# Density of states near the Fermi level, lattice parameter a and formation energy across a set of crystals of space group Fm-3m

What follows is a table of 8 crystals of space group Fm-3m together with their density of states near the Fermi level, lattice parameter a and formation energy. The values are not measured but calculated, using rSCAN as implemented in GPAW. Unlike the other columns, the mean atomic mass requires no calculation of this kind, since it is fixed by the formula alone.

| crystal | DOS within 0.2 eV of the Fermi level (states/eV per atom) | mean atomic mass (u) | a (Å) | formation energy (eV/atom) |
|---|---|---|---|---|
| Sc6In2O | 1.096 | 57.26 | 8.9671 | −1.06 |
| Sc6Al2O | 1.008 | 37.74 | 8.8257 | −1.00 |
| Sc6Ga2O | 1.032 | 47.24 | 8.7392 | −1.06 |
| SrMg3 | 0.604 | 40.13 | 7.6952 | −0.02 |
| LaMg3 | 0.457 | 52.96 | 7.5034 | −0.15 |
| CaMg3 | 0.536 | 28.25 | 7.4720 | −0.05 |
| TiSnH6 | 0.784 | 21.58 | 7.4541 | 0.32 |
| YMg3 | 0.428 | 40.46 | 7.3102 | −0.10 |

The highest density of states near the Fermi level in the table belongs to Sc6In2O and the lowest to YMg3, the two values being 1.096 states/eV per atom and 0.428 states/eV per atom. Comparing the density of states near the Fermi level with the lattice parameter a, one finds that the two mostly rise together, a higher density of states near the Fermi level going with a larger lattice parameter a in most of the table. The tendency does not hold everywhere. Compared with LaMg3, TiSnH6 has the higher density of states near the Fermi level (0.784 states/eV per atom against 0.457 states/eV per atom) but a lattice parameter a that is smaller, 7.4541 Å against 7.5034 Å. In the series Sc6Al2O 1.008 states/eV per atom, Sc6Ga2O 1.032 states/eV per atom, Sc6In2O 1.096 states/eV per atom, where only one element changes as one moves down a group of the periodic table, the density of states near the Fermi level rises at each step. The 3 crystals that contain oxygen have a mean density of states near the Fermi level of 1.045 states/eV per atom, whereas the others average 0.562 states/eV per atom.